The table holds calculated density of states near the Fermi level and formation energy of 13 crystals that contain strontium. Method: PBEsol. Program: VASP.

```
crystal               structure  DOS within 0.2 eV of the Fermi level (states/eV per atom)  formation energy (eV/atom)
SrCaZrMoO6                 Pmmm                                                      0.318                       -2.86
SrZr3O6                  P4/mmm                                                      0.540                       -2.79
SrMgZrVO6                 F-43m                                                      0.280                       -2.76
Sr2SnPbO6                P4/mmm                                                      0.024                       -1.99
SrIrO3         cubic perovskite                                                      0.872                       -1.58
SrCu2O3                    Cmmm                                                      0.305                       -1.40
SrVP2                    I4/mmm                                                      0.569                       -0.79
SrNiCO2                  P4/mmm                                                      0.319                       -0.60
Sr3Ca3ZnAu2Hg              Amm2                                                      0.576                       -0.48
SrMgCuBi2                  P3m1                                                      0.443                       -0.31
SrYCo4C4                   F222                                                      0.685                       -0.13
SrVPb2                   I4/mmm                                                      0.954                        0.08
SrLa                    WC type                                                      1.701                        0.17
```

Where the formation energy is higher, the density of states near the Fermi level is mostly higher too. SrMgCuBi2 and SrIrO3 break the trend. The formation energy is higher for SrMgCuBi2 (-0.31 eV/atom) than for SrIrO3 (-1.58 eV/atom). The density of states near the Fermi level is lower for SrMgCuBi2 (0.443 states/eV per atom) than for SrIrO3 (0.872 states/eV per atom). A further exception follows. SrCu2O3 has a higher formation energy than SrZr3O6 (-1.40 eV/atom against -2.79 eV/atom). Its density of states near the Fermi level is lower (0.305 states/eV per atom against 0.540 states/eV per atom). Split the table by whether the crystals contain oxygen. The 7 that do have a mean density of states near the Fermi level of 0.380 states/eV per atom. The others have a mean of 0.821 states/eV per atom. These calculations do not show whether all of these crystals can be made. Some exist only on paper.